The following data cover 9 films that contain indium. For each crystal they give the ionisation energy, band gap and electron affinity, calculated with rev-vdW-DF2 in CP2K 2026.2. Before these calculations, all structures had been relaxed with PBE.

| crystal | crystal structure | film | ionisation energy (eV) | band gap (eV) | electron affinity (eV) |
|---|---|---|---|---|---|
| Al2InP3(100) | Cmc2_1 | 17.9 Å | 5.7 | 1.7 | 4.0 |
| AlInAsP(11-20) | P3m1 | 10.3 Å | 5.3 | 1.1 | 4.2 |
| InTe(101) | I4/mcm | 5.5 Å | 4.7 | 0.4 | 4.4 |
| Sc4InN5(010) | Immm | 9.1 Å | 4.2 | 0.7 | 3.5 |
| ScInS3(10-10) | P6_3/mmc | 14.4 Å | 5.8 | 0.8 | 5.0 |
| InBP2(11-20) | R3m | 3.7 Å | 5.6 | 1.2 | 4.3 |
| SrIn2P2(11-20) | P6_3/mmc | 8.3 Å | 3.8 | 0.3 | 3.5 |
| Ga2InN3(010) | Imm2 | 20.0 Å | 6.1 | 0.7 | 5.4 |
| In5As3P2(11-20) | R3m | 8.6 Å | 5.2 | 0.9 | 4.3 |

Crystals with a larger electron affinity tend to have a higher ionisation energy. InTe(101) runs against this tendency when compared with Al2InP3(100). Its electron affinity is larger, with 4.4 eV as opposed to 4.0 eV. Its ionisation energy, however, is lower, with 4.7 eV as opposed to 5.7 eV.